Elastic constant C13 and elastic constant C12 of crystals that contain molybdenum

This table gives calculated values of the elastic constant C13 and elastic constant C12 for 9 crystals that contain molybdenum, obtained with PET-OMat-S in UPET.

```json
[
  {"crystal": "PdRuMo2 (P4/mmm)", "C13 (GPa)": 115.35, "C12 (GPa)": 324.8},
  {"crystal": "Ga3Mo2 (P4/m)", "C13 (GPa)": 121.98, "C12 (GPa)": 136.4},
  {"crystal": "Al4Pt2Ru2Mo (P3m1)", "C13 (GPa)": 129.41, "C12 (GPa)": 146.1},
  {"crystal": "TaNbMoP3 (P3m1)", "C13 (GPa)": 141.10, "C12 (GPa)": 111.2},
  {"crystal": "TiMoN (R3m)", "C13 (GPa)": 165.61, "C12 (GPa)": 125.0},
  {"crystal": "NbRu2Mo (P4mm)", "C13 (GPa)": 178.01, "C12 (GPa)": 221.7},
  {"crystal": "NbMo3N4 (P-6m2)", "C13 (GPa)": 197.52, "C12 (GPa)": 213.7},
  {"crystal": "Zr2MoN3 (P-3m1)", "C13 (GPa)": 198.35, "C12 (GPa)": 200.5},
  {"crystal": "WMo3N4 (P-3m1)", "C13 (GPa)": 212.06, "C12 (GPa)": 240.3}
]
```

The elastic constant C13 ranges from 115.35 GPa for PdRuMo2 to 212.06 GPa for WMo3N4. The table shows no clear relation between elastic constant C12 and elastic constant C13. Averaged over the 4 crystals that contain nitrogen, the elastic constant C13 is 193.38 GPa, compared with 137.17 GPa for the rest.